What we had here were 7 crystals with the cubic perovskite structure that contain oxygen, and for each of them we calculated the volume per atom, maximum zone-centre phonon frequency without LO shift, minimum optical phonon frequency and effective electron mass with WC, using SIESTA 5.4.2.

<table>
<tr><th>crystal</th><th>volume per atom (Å³)</th><th>max. phonon at Γ, no LO shift (cm⁻¹)</th><th>min. optical phonon at Γ (cm⁻¹)</th><th>electron mass (mₑ)</th></tr>
<tr><td>SrTiO3</td><td>11.85</td><td>543.29</td><td>34.2</td><td>0.53</td></tr>
<tr><td>LaAlO3</td><td>10.83</td><td>689.72</td><td>157.3</td><td>0.53</td></tr>
<tr><td>CaTiO3</td><td>11.36</td><td>601.71</td><td>-110.8</td><td>0.52</td></tr>
<tr><td>CaZrO3</td><td>13.77</td><td>629.29</td><td>-173.6</td><td>0.49</td></tr>
<tr><td>SrZrO3</td><td>14.14</td><td>584.39</td><td>-57.7</td><td>0.48</td></tr>
<tr><td>SrHfO3</td><td>13.79</td><td>604.36</td><td>18.3</td><td>0.46</td></tr>
<tr><td>CaSnO3</td><td>13.27</td><td>753.79</td><td>-154.6</td><td>0.18</td></tr>
</table>

For volume per atom, the range ran from 10.83 Å³ for LaAlO3 up to 14.14 Å³ for SrZrO3. As a tendency rather than a strict rule, the crystals with the larger effective electron masses had the smaller volumes per atom. An exception we marked was SrZrO3. Its effective electron mass of 0.48 mₑ was larger than the 0.18 mₑ of CaSnO3, but its volume per atom of 14.14 Å³ came out larger than the 13.27 Å³ of CaSnO3. For SrTiO3 11.85 Å³, SrZrO3 14.14 Å³, SrHfO3 13.79 Å³, the volume per atom neither rose nor fell at every step as the element moved down its group. In the table we put up, a negative frequency stood for an imaginary one, and that meant the structure was not stable in this form.